**Crystals that contain cobalt: degree of spin polarisation near the Fermi level and density of states near the Fermi level**

Listed below are the degree of spin polarisation near the Fermi level and density of states near the Fermi level of 11 crystals that contain cobalt. The numbers come from calculations with r2SCAN+rVV10 as the method and VASP as the code. Lattice and atomic positions were taken from an earlier relaxation carried out with PBE. The mean atomic mass is given for reference and is obtained from the formula alone.

```
crystal     structure  mean atomic mass (u)  degree of spin polarisation (%)  DOS within 0.2 eV of the Fermi level (states/eV per atom)
Mn2CoSnO6          R3                    38                           100.00                                                       0.41
CoNiF4           Cmmm                    32                           100.00                                                       0.84
CoPd3      Cu3Au type                    95                            80.42                                                       1.55
CoPt        CsCl type                   127                            77.44                                                       0.77
Co3Ni3Pd2          Pm                    71                            71.62                                                       1.00
Co2NiPt          Pmmm                    93                            65.07                                                       0.80
CoNi2Cu          Cmmm                    60                            63.96                                                       0.82
Fe2CoNiB2        Fmm2                    42                            56.93                                                       0.56
MnCoB2         Pmn2_1                    34                            52.30                                                       0.37
CoSbO4          I-4m2                    41                            15.23                                                       0.20
Mn2CoSn         F-43m                    72                             1.31                                                       0.32
```

Crystals with a higher degree of spin polarisation near the Fermi level tend to have a higher density of states near the Fermi level as well. The degree of spin polarisation near the Fermi level of Mn2CoSnO6 is higher than that of CoNi2Cu, 100.00 % compared with 63.96 %, and still its density of states near the Fermi level is lower: 0.41 states/eV per atom for Mn2CoSnO6, 0.82 states/eV per atom for CoNi2Cu.